Table of mean nearest-neighbour distance and surface energy: films with (11-20) faces

For 10 films with (11-20) faces, mean nearest-neighbour distance and surface energy were calculated with SevenNet-0, using SevenNet. The table gives the results.

| crystal | crystal structure | film | mean nearest-neighbour distance (Å) | surface energy (J/m²) |
|---|---|---|---|---|
| MgB2(11-20) | P6/mmm | 6.1 Å | 1.9042 | 2.183 |
| InSb(11-20) | wurtzite | 9.4 Å | 2.8430 | 0.286 |
| GaAlN2(11-20) | P3m1 | 7.9 Å | 1.8709 | 1.914 |
| In2SbAs(11-20) | R3m | 11.1 Å | 2.7153 | 0.332 |
| TiWN(11-20) | P3m1 | 6.0 Å | 2.0124 | 2.371 |
| YAlO3(11-20) | R-3c | 10.6 Å | 1.9512 | 1.194 |
| SnGeSiC(11-20) | P3m1 | 3.7 Å | 2.0399 | 0.716 |
| HgSnCO(11-20) | R3m | 3.6 Å | 2.0611 | 0.380 |
| MgZnCd3Te5(11-20) | R3m | 6.8 Å | 2.7479 | 0.213 |
| HfTiN2(11-20) | P-6m2 | 6.1 Å | 2.0906 | 2.231 |

Sorting by surface energy brings out an inverse trend. A higher surface energy generally means a smaller mean nearest-neighbour distance. Against the trend, TiWN(11-20) has a higher surface energy than GaAlN2(11-20), 2.371 J/m² against 1.914 J/m², and a mean nearest-neighbour distance that is larger, 2.0124 Å against 1.8709 Å.